## Elastic constant C12, formation energy, minimum optical phonon frequency and shear modulus for a set of crystals that contain calcium

The table lists elastic constant C12, formation energy, minimum optical phonon frequency and shear modulus for 9 crystals that contain calcium. All values were calculated with PET-OMAD-S in UPET.

```
crystal            C12 (GPa)  formation energy (eV/atom)  min. optical phonon at Γ (cm⁻¹)  shear modulus (GPa)
CaRh2Si2 (I4/mmm)       95.5                      −1.022                              165                   72
CaTiPN (R3m)            84.9                      −1.235                              166                   61
CaMg2BiN (P4/mmm)       57.4                      −0.751                               68                   54
CaSi2 (R-3m)            40.7                      −0.426                              169                   44
SrCaNCl (R3m)           31.5                      −1.596                              116                   35
Ca2MgTe3 (P-3m1)        24.1                      −1.375                               67                   27
CaZrBi2 (R-3m)          31.9                      −0.599                               88                   25
CaAl2 (I4/mmm)          32.6                      −0.117                              169                   20
Ca5Br8Cl2 (P4/n)        24.1                      −2.211                               36                   16
```

As a rule, the entries with a higher elastic constant C12 are also those with a higher shear modulus. Compare CaAl2 with SrCaNCl. CaAl2 has the higher elastic constant C12, 32.6 GPa against 31.5 GPa, and still its shear modulus of 20 GPa is lower than the 35 GPa of SrCaNCl.